### Computed density and volume per atom of crystals of space group P4/nmm

The following table gives the density and volume per atom for 10 crystals of space group P4/nmm. These values come from MACE-MPA-0 calculations carried out in MACE. The column of mean atomic mass is determined by the formula, not by the calculations.

| crystal | density (g/cm³) | volume per atom (Å³) | mean atomic mass (u) |
|---|---|---|---|
| LaMgScO4 | 5.2 | 12.5 | 38.9 |
| HfSiO | 9.5 | 12.9 | 74.2 |
| SrGeN2 | 5.5 | 14.3 | 47.1 |
| AlCoGe | 5.9 | 15.0 | 52.8 |
| Pd2PtIrGe2 | 12.8 | 16.2 | 124.2 |
| YZnAsO | 5.9 | 17.4 | 61.3 |
| LaFeSi | 6.3 | 19.5 | 74.3 |
| LaScTe | 6.2 | 27.8 | 103.8 |
| Bi2Te2O | 7.7 | 29.6 | 137.8 |
| Bi | 10.0 | 34.8 | 209.0 |

Where the density is higher, the mean atomic mass is usually higher too. Compared with LaScTe, HfSiO has a higher density (9.5 g/cm³ against 6.2 g/cm³) but a lower mean atomic mass (74.2 u against 103.8 u), contrary to the trend.

More room per atom makes LaScTe the less dense of the two. With 27.8 Å³ per atom against 12.9 Å³ for HfSiO, it is less dense despite its heavier atoms. The density spans from 5.2 g/cm³ for LaMgScO4 to 12.8 g/cm³ for Pd2PtIrGe2. Separating the 3 crystals that contain lanthanum from the rest gives a mean density of 5.9 g/cm³ for this group and 8.2 g/cm³ for the remainder.